The mean nearest-neighbour distance and density in this table come from SevenNet-0 calculations in SevenNet 0.13.0 and cover 17 crystals of space group P2_1/c.

| crystal | mean nearest-neighbour distance (Å) | density (g/cm³) |
|---|---|---|
| ScAl2InO6 | 1.8467 | 4.58 |
| LiCS2 | 1.8636 | 1.98 |
| Zn2SiSnO6 | 1.8879 | 6.24 |
| TiGeO4 | 1.9193 | 4.98 |
| YScGa2O6 | 1.9242 | 5.06 |
| Sb2O5 | 1.9663 | 6.46 |
| ScTaO4 | 1.9670 | 6.67 |
| ZrTiO4 | 1.9892 | 4.69 |
| HfMoO4 | 2.0489 | 7.47 |
| ZrHfO4 | 2.0992 | 7.09 |
| ZrO2 | 2.1098 | 5.58 |
| CsBSe3 | 2.4011 | 4.05 |
| LaCuS2 | 2.4710 | 5.32 |
| Pd7Se2 | 2.4914 | 10.25 |
| LuScAl2Se6 | 2.5352 | 5.24 |
| MgCoTe4 | 2.6473 | 6.62 |
| Rb2BaSrBr6 | 3.1917 | 3.44 |

Mean nearest-neighbour distance ranges from 1.8467 Å for ScAl2InO6 up to 3.1917 Å for Rb2BaSrBr6. I looked for a link between density and mean nearest-neighbour distance here and did not find a clear one. ScTaO4 and MgCoTe4 have nearly the same density (6.67 g/cm³ and 6.62 g/cm³), but clearly different mean nearest-neighbour distances (1.9670 Å and 2.6473 Å).